**Crystals of space group Im-3m: electron–phonon coupling constant and lattice parameter a**

For 9 crystals of space group Im-3m, the electron–phonon coupling constant and lattice parameter a were calculated with r2SCAN using the unnamed code, and the results are collected in the following table.

| crystal | electron–phonon coupling λ | a (Å) |
|---|---|---|
| V7Ru | 1.3 | 5.952 |
| Ti3Mo5 | 1.3 | 6.295 |
| V7Rh | 1.1 | 5.952 |
| V7Cu | 1.1 | 5.921 |
| V7Pt | 0.5 | 5.977 |
| W3Mo5 | 0.4 | 6.315 |
| V3Mo5 | 0.3 | 6.166 |
| Ta3Mo5 | 0.2 | 6.400 |
| Ta3W5 | 0.2 | 6.418 |

- In general, the electron–phonon coupling constant is smaller where the lattice parameter a is larger, with some exceptions.
- A case that does not fit is that of Ti3Mo5 and V7Rh. The lattice parameter a is 6.295 Å for Ti3Mo5 and 5.952 Å for V7Rh, and the electron–phonon coupling constant is 1.3 and 1.1, so the crystal with the larger lattice parameter a here has the larger electron–phonon coupling constant.
- Averaged over the 5 crystals that contain vanadium, the lattice parameter a is 5.994 Å. For the remaining crystals the mean is 6.357 Å.
- The largest lattice parameter a in the table belongs to Ta3W5 (6.418 Å), while V7Cu has the smallest (5.921 Å).